Density and mean nearest-neighbour distance of crystals that contain scandium

The following table contains calculated values: the density and mean nearest-neighbour distance of 16 crystals that contain scandium, obtained with PBE+D3(BJ) in the unnamed plane-wave code.

| crystal | density (g/cm³) | mean nearest-neighbour distance (Å) |
|---|---|---|
| ScGaTe3 (P3m1) | 5.40 | 2.7473 |
| Sc2O3 (Fdd2) | 4.14 | 2.0631 |
| ScInS3 (P3m1) | 3.55 | 2.4619 |
| ScNbCl8 (P2) | 2.64 | 2.3457 |
| ScVSe2S2 (P3m1) | 4.41 | 2.4866 |
| Sc2Sb2Te3S3 (C2/m) | 5.19 | 2.6853 |
| ScVF6 (P-31m) | 2.93 | 1.9752 |
| ScNbS4 (P-6m2) | 3.81 | 2.4975 |
| Sc3SbTe3Se3 (Pm) | 5.40 | 2.7358 |
| ScB7N8 (P-6m2) | 2.44 | 1.5497 |
| ScInTe3 (P3m1) | 5.37 | 2.8028 |
| ScSb3Te2Se (R3m) | 6.33 | 2.9141 |
| ScAs3Te2Se (R3m) | 6.07 | 2.7473 |
| ScNb2InSe4S4 (Cm) | 4.96 | 2.5061 |
| ScBi3Te2Se (R3m) | 8.22 | 2.9708 |
| ScSbTe3 (C2/m) | 6.34 | 2.9371 |

On the whole, the crystals with the higher density are also those with the larger mean nearest-neighbour distance. An exception is Sc2O3. Its density of 4.14 g/cm³ exceeds the 3.55 g/cm³ of ScInS3, but its mean nearest-neighbour distance, 2.0631 Å, is smaller than that of ScInS3, 2.4619 Å.